The formation energy and band gap of 14 crystals that contain selenium have been calculated with vdW-DF-C09, using SIESTA 5.4.2. The results are collected in the following table.

| crystal | formation energy (eV/atom) | band gap (eV) |
|---|---|---|
| BiSe (rock salt) | -0.20 | 0.00 |
| PtSnSe2S2 (C2/m) | -0.51 | 0.00 |
| ReMoSe2S2 (P3m1) | -0.60 | 0.00 |
| Sb10Se3 (R-3m) | -0.11 | 0.00 |
| PdSe2 (Pa-3) | -0.26 | 0.00 |
| MgTiSe3 (P4mm) | -0.83 | 0.28 |
| ZrHf2Se2S4 (C2/m) | -1.70 | 0.46 |
| WMoTe2Se2 (P-6m2) | -0.37 | 0.73 |
| Ga2Cu2SeS3 (C2) | -0.65 | 0.75 |
| CsKCdSe2 (P-4m2) | -0.76 | 0.79 |
| Cd2SeS (Cm) | -0.62 | 0.83 |
| Al4Se3S (P3m1) | -0.80 | 1.18 |
| CsScSe2 (R-3m) | -1.81 | 1.25 |
| CsYSe2 (R-3m) | -1.96 | 1.74 |

Crystals with a higher formation energy tend to have a smaller band gap. An exception is found in Cd2SeS and MgTiSe3: the formation energy of Cd2SeS is higher (-0.62 eV/atom against -0.83 eV/atom), yet its band gap is larger (0.83 eV against 0.28 eV).